**Calculated change in volume per atom and distance to the site's neighbours of indium-doped crystals that contain antimony**

For 6 indium-doped crystals that contain antimony we computed the change in volume per atom and distance to the site's neighbours at the PBEsol level in GPAW 26.7.0. The results are given in the following table.

```
crystal,crystal structure,defect,change in volume (%),mean distance to neighbours (Å)
LiZnSb,P6_3mc,"In-doped, cell of 24 atoms",3.289,2.943
Ga4SbAs3,P3m1,"In-doped, cell of 32 atoms",1.292,2.646
Ga6SbAs5,P3m1,"In-doped, cell of 36 atoms",1.124,2.611
Ga3Sb2As,Imm2,"In-doped, cell of 30 atoms",1.262,2.712
Al4GaSb2As3,Imm2,"In-doped, cell of 30 atoms",1.235,2.666
Ga8SbAs7,R3m,"In-doped, cell of 48 atoms",0.852,2.605
```

There is a tendency for a larger distance to the site's neighbours to come with a larger change in volume per atom, with some exceptions. The trend does not hold for In-doped Ga3Sb2As and In-doped Ga4SbAs3. The distance to the site's neighbours is 2.712 Å for In-doped Ga3Sb2As and 2.646 Å for In-doped Ga4SbAs3, while the change in volume per atom is 1.262 % for In-doped Ga3Sb2As, which is smaller than the 1.292 % of In-doped Ga4SbAs3. The largest distance to the site's neighbours in the table belongs to In-doped LiZnSb (2.943 Å), and the smallest to In-doped Ga8SbAs7 (2.605 Å).